Crystals of four elements: minimum optical phonon frequency and maximum zone-centre phonon frequency without LO shift

Here you will find 11 crystals of four elements, each with its minimum optical phonon frequency and maximum zone-centre phonon frequency without LO shift as calculated in MACE 0.3.16 at the MACE-MPA-0 level.

```
crystal,structure,min. optical phonon at Γ (cm⁻¹),"max. phonon at Γ, no LO shift (cm⁻¹)"
Ni4CuAgSn2,R-3m,69.98,191
LaGaInPd,Cmmm,51.51,200
Al3Sb2As4P,Imm2,-46.97,374
AlGa2BSb4,Cm,49.77,421
ZrTaSiC,R3m,100.36,438
Mg3CdSn2O8,Imm2,110.11,643
YSc4AlN6,P4mm,-260.80,699
KInSn2O6,P4/mmm,-146.76,715
CaZr3Pb2O9,Amm2,-56.83,766
YAlSi2O7,C2,110.55,950
HfCdSi2O7,C2,17.78,1002
```

Knowing the minimum optical phonon frequency of a crystal in this table tells you little about its maximum zone-centre phonon frequency without LO shift. The 5 crystals that contain oxygen have a mean maximum zone-centre phonon frequency without LO shift of 815 cm⁻¹, the others one of 387 cm⁻¹.

Imaginary phonon frequencies are shown in the table as negative numbers. Such a frequency means this form of the structure is not stable.